The table below lists the Poisson's ratio, elastic constant C44, shear modulus and transverse speed of sound of 19 crystals of space group R3m, all calculated with MACE-MPA-0 in MACE 0.3.16.

| crystal | Poisson's ratio | C44 (GPa) | shear modulus (GPa) | transverse speed of sound (km/s) |
|---|---|---|---|---|
| PtPbTeS | 0.4196 | 8.70 | 9.49 | 0.995 |
| SnSb7 | 0.3611 | 5.57 | 10.04 | 1.268 |
| Cd4HgS5 | 0.3701 | 12.42 | 14.42 | 1.684 |
| Mg2Hg2SeS3 | 0.3514 | 13.72 | 16.49 | 1.822 |
| MnCdO2 | 0.4096 | 10.26 | 17.56 | 1.818 |
| SnPbSeS | 0.3127 | 27.68 | 19.28 | 1.713 |
| YInSeO | 0.2923 | 19.74 | 24.54 | 2.155 |
| Ge4Sn | 0.2971 | 26.26 | 29.44 | 2.355 |
| Al4In3As3P4 | 0.3154 | 26.72 | 31.78 | 2.842 |
| ScAlSb2O6 | 0.3234 | 23.78 | 37.12 | 2.718 |
| Ga4InP5 | 0.2819 | 34.76 | 38.85 | 3.066 |
| Si5Ge9 | 0.2611 | 37.74 | 43.02 | 3.184 |
| NiCu2Ag | 0.3399 | 38.31 | 44.79 | 2.216 |
| Si9Ge5 | 0.2589 | 40.18 | 45.80 | 3.660 |
| MgScGa3CdO8 | 0.3276 | 50.24 | 58.90 | 3.353 |
| TiTaSiC | 0.3372 | 54.05 | 60.47 | 2.707 |
| Zr2Hf2N3 | 0.3165 | 63.45 | 90.06 | 2.980 |
| Ta2Nb2SiC3 | 0.3227 | 78.62 | 95.20 | 3.090 |
| HfWCN | 0.3195 | 143.46 | 114.94 | 2.807 |

The transverse speed of sound ranges from 0.995 km/s for PtPbTeS up to 3.660 km/s for Si9Ge5. If we compare two crystals, the one with the higher transverse speed of sound will in most cases also have the higher shear modulus. Ga4InP5 and TiTaSiC go against the tendency. Although the transverse speed of sound of Ga4InP5 is higher (3.066 km/s versus 2.707 km/s), its shear modulus is lower than that of TiTaSiC (38.85 GPa versus 60.47 GPa). The same kind of exception appears with Si5Ge9 and HfWCN. Here Si5Ge9 is the one with the higher transverse speed of sound, 3.184 km/s as opposed to 2.807 km/s, yet the shear modulus of Si5Ge9, 43.02 GPa, is lower than the 114.94 GPa found for HfWCN. Although Al4In3As3P4 and HfWCN are nearly equal in transverse speed of sound, at 2.842 km/s and 2.807 km/s, they differ clearly in shear modulus, at 31.78 GPa and 114.94 GPa.